For 15 vanadium-doped crystals, I calculated the distance to the site's neighbours and density of states near the Fermi level with PBEsol in VASP 6.6.1, and the results are in the table below.

```
crystal  crystal structure                                                              defect  mean distance to neighbours (Å)  DOS within 0.4 eV of the Fermi level (states/eV per atom)
HfW2           cubic Laves                                           V-doped, cell of 24 atoms                            3.126                                                      0.466
Nb                     bcc                                           V-doped, cell of 32 atoms                            2.788                                                      1.401
NbRu2Mo             P4/mmm                                           V-doped, cell of 32 atoms                            2.727                                                      1.075
TiSi                  Cmmm  V-doped, +1.2% biaxial strain in the (100) plane, cell of 32 atoms                            2.696                                                      0.610
HfTiSi2               R-3m                                           V-doped, cell of 32 atoms                            2.466                                                      0.321
HfTiCN               I-4m2                                           V-doped, cell of 32 atoms                            2.204                                                      0.301
Ta3WN4               P-6m2                                           V-doped, cell of 32 atoms                            2.182                                                      0.279
TiTa3C4             P4/mmm                                           V-doped, cell of 32 atoms                            2.176                                                      0.330
TaMoN               P4/nmm                                           V-doped, cell of 24 atoms                            2.158                                                      0.320
HfTiN2              P4/mmm                                           V-doped, cell of 32 atoms                            2.144                                                      0.392
TiMoN2                P3m1                                           V-doped, cell of 32 atoms                            2.139                                                      0.500
HfTi2N3             I4/mmm                                           V-doped, cell of 30 atoms                            2.119                                                      0.419
Ti2CN                 R-3m                                           V-doped, cell of 28 atoms                            2.103                                                      0.333
ZrTi3N4              Pm-3m                                           V-doped, cell of 32 atoms                            2.077                                                      0.421
HfTiC                 Cmmm                                           V-doped, cell of 24 atoms                            2.054                                                      0.594
```

For these crystals, the density of states near the Fermi level does not follow the distance to the site's neighbours in any obvious way. Take V-doped NbRu2Mo and V-doped TiSi. Their distance to the site's neighbours is almost equal (2.727 Å against 2.696 Å), while their density of states near the Fermi level differs clearly (1.075 states/eV per atom against 0.610 states/eV per atom).